## Calculated band gap, volume per atom and lattice parameter b for crystals of space group Pmn2_1 that contain arsenic

This table reports the band gap, volume per atom and lattice parameter b of 6 crystals of space group Pmn2_1 that contain arsenic, calculated with LDA using GPAW.

| crystal | band gap (eV) | volume per atom (Å³) | b (Å) |
|---|---|---|---|
| Al2AsP | 1.2 | 21.197 | 7.836 |
| Ga2In4Sb3As3 | 0.0 | 28.349 | 8.703 |
| Ga2AsP | 1.0 | 21.161 | 7.833 |
| Cu3AsS4 | 0.0 | 17.270 | 6.301 |
| Ga2AsBr | 0.7 | 27.007 | 5.960 |
| ZrHfAs4 | 0.0 | 18.046 | 6.705 |

No clear relation between the band gap and the volume per atom is apparent in this table. In general, LDA yields band gaps smaller than the measured ones.